## Crystals that contain tungsten: density, effective hole mass, minimum direct gap and effective electron mass

The table below gives the density, effective hole mass, minimum direct gap and effective electron mass for 12 crystals that contain tungsten. All numbers come from PBEsol calculations run in the unnamed plane-wave code.

| crystal | density (g/cm³) | hole mass (mₑ) | minimum direct gap (eV) | electron mass (mₑ) |
|---|---|---|---|---|
| W3MoSe12 (P4) | 5.85 | 0.6 | 0.44 | 0.32 |
| WSe3 (P4/ncc) | 6.13 | 0.7 | 0.47 | 0.32 |
| BaW2S6 (C2/m) | 5.30 | 0.6 | 0.81 | 0.52 |
| W3MoS12 (P4) | 4.46 | 2.2 | 0.93 | 0.39 |
| Rb3W2Cl9 (P6_3/mmc) | 4.17 | 1.6 | 1.16 | 5.76 |
| WO3 (P6/mmm) | 6.43 | 1.8 | 1.37 | 0.25 |
| BaWS4 (I4_1/a) | 4.53 | 1.2 | 1.46 | 1.29 |
| WSnO5 (Pmc2_1) | 5.68 | 4.5 | 1.65 | 1.28 |
| WTeO6 (R-3) | 6.89 | 4.4 | 2.40 | 0.65 |
| LiWAsO6 (Imma) | 5.03 | 1.1 | 2.63 | 1.08 |
| K2WO4 (C2/m) | 4.26 | 3.1 | 4.77 | 0.58 |
| Na2WO4 (spinel) | 5.16 | 4.6 | 4.98 | 0.52 |

The minimum direct gap ranges from 0.44 eV for W3MoSe12 to 4.98 eV for Na2WO4. The columns for effective hole mass and minimum direct gap show a trend. The minimum direct gap mostly increases as the effective hole mass increases. Comparing W3MoS12 and LiWAsO6 shows an exception. The effective hole mass is larger for W3MoS12 (2.2 mₑ) than for LiWAsO6 (1.1 mₑ). The minimum direct gap, however, is smaller for W3MoS12 (0.93 eV) than for LiWAsO6 (2.63 eV).